### Calculated volume per atom, linear thermal expansion coefficient at 300 K and bulk modulus for crystals that contain calcium

For 9 crystals that contain calcium, the volume per atom, linear thermal expansion coefficient at 300 K and bulk modulus were calculated with PET-OMAD-S in UPET 0.3.1. The results are listed in the table below.

| crystal | structure | volume per atom (Å³) | linear thermal expansion at 300 K (×10⁻⁶/K) | bulk modulus (GPa) |
|---|---|---|---|---|
| SrCa | P4/mmm | 45.9 | 23.3 | 14.4 |
| Ca3TlCd2 | P-3m1 | 27.1 | 20.3 | 35.2 |
| CaTe | rock salt | 31.1 | 13.8 | 42.0 |
| CaH2 | fluorite | 12.7 | 16.8 | 46.1 |
| SrCa3S4 | Pm-3m | 23.5 | 15.1 | 56.6 |
| CaZnAsF | P4/nmm | 16.9 | 15.7 | 63.0 |
| CaMg3S4 | Pm-3m | 18.8 | 16.5 | 75.1 |
| SrCaCu4Si4 | Cmmm | 16.3 | 12.5 | 88.0 |
| CaMg2C3N6 | C2/m | 11.9 | 12.1 | 88.5 |

There is a general tendency for the bulk modulus to be lower where the volume per atom is larger. The tendency does not hold for CaMg3S4 and CaH2. The volume per atom of CaMg3S4, 18.8 Å³, is larger than that of CaH2, 12.7 Å³, but its bulk modulus, 75.1 GPa, is higher than the 46.1 GPa of CaH2. Of the crystals listed, CaMg2C3N6 has the highest bulk modulus, 88.5 GPa, and SrCa has the lowest, 14.4 GPa.